For 9 point defects in crystals that contain ruthenium, the table gives maximum shift of a host atom and defect formation energy as calculated with PET-OMat-S in UPET 0.3.1.

```
crystal      crystal structure                                       defect  max. shift of a host atom (Å)  defect formation energy (eV)
Pt3Ru5                    Pmm2   Ru vacancy (site 4 of 5), cell of 31 atoms                           0.09                          1.79
Al4CoNiRu2                R-3m          Co-on-Ni antisite, cell of 32 atoms                           0.03                          0.23
BaRuO3                P6_3/mmc   Ba vacancy (site 1 of 2), cell of 39 atoms                           0.32                          5.21
RuMo                   WC type                 Ru vacancy, cell of 35 atoms                           0.05                          2.72
Ti2Al2RhRu3              I-4m2                 Rh vacancy, cell of 31 atoms                           0.07                          2.83
NiRuSi                      Pm   Si vacancy (site 2 of 4), cell of 23 atoms                           0.14                          2.91
Sc3AuRu2                P4/mmm  Sc vacancy (13-fold site), cell of 23 atoms                           0.13                          3.43
CoRu2Sn                Heusler          Sn-on-Co antisite, cell of 32 atoms                           0.05                         -0.52
RuSb2                     Pnnm                 Sb vacancy, cell of 23 atoms                           0.29                          3.03
```

Maximum shift of a host atom and defect formation energy tend to rise together, with a larger maximum shift of a host atom mostly paired with a higher defect formation energy. One exception is the Ru vacancy in Pt3Ru5. Its maximum shift of a host atom is larger than that of the Ru vacancy in RuMo, 0.09 Å against 0.05 Å, but its defect formation energy is lower, 1.79 eV against 2.72 eV. The maximum shift of a host atom is largest for the Ba vacancy in BaRuO3 and smallest for the Co-on-Ni antisite in Al4CoNiRu2, at 0.32 Å and 0.03 Å.